For 7 crystals of space group F-43m that contain tin, the table lists Poisson's ratio and volume per atom. These are calculated values, obtained with MACE-MPA-0 in MACE 0.3.16. Just to be clear, the mean atomic masses are not computed results but are simply derived from the formulae.

| crystal | Poisson's ratio | volume per atom (Å³) | mean atomic mass (u) |
|---|---|---|---|
| CoAg2Sn | 0.4246 | 16.881 | 98.35 |
| LiMgAuSn | 0.4019 | 18.698 | 86.73 |
| SnSiO4 | 0.3837 | 22.928 | 35.13 |
| SiSn6O8 | 0.3088 | 19.012 | 57.89 |
| LiMgPdSn | 0.3000 | 17.248 | 64.09 |
| Mg4TiSnO8 | 0.2916 | 11.253 | 27.98 |
| BaSnSO6 | 0.2065 | 12.886 | 42.68 |

CoAg2Sn has the highest Poisson's ratio in the table, at 0.4246, and BaSnSO6 the lowest, at 0.2065. The table suggests that the Poisson's ratio tends to be higher in crystals whose mean atomic mass is higher, at least as a rule. Take LiMgPdSn and SnSiO4, which do not fit: the mean atomic mass of LiMgPdSn is higher (64.09 u, against 35.13 u for SnSiO4), whilst its Poisson's ratio is lower (0.3000, against 0.3837). Split the table into the 4 crystals that contain oxygen and the rest, and the mean Poisson's ratio is 0.2977 in the first group and 0.3755 in the second.

These results don't show whether each crystal can be made, and a few of them have only ever existed on paper.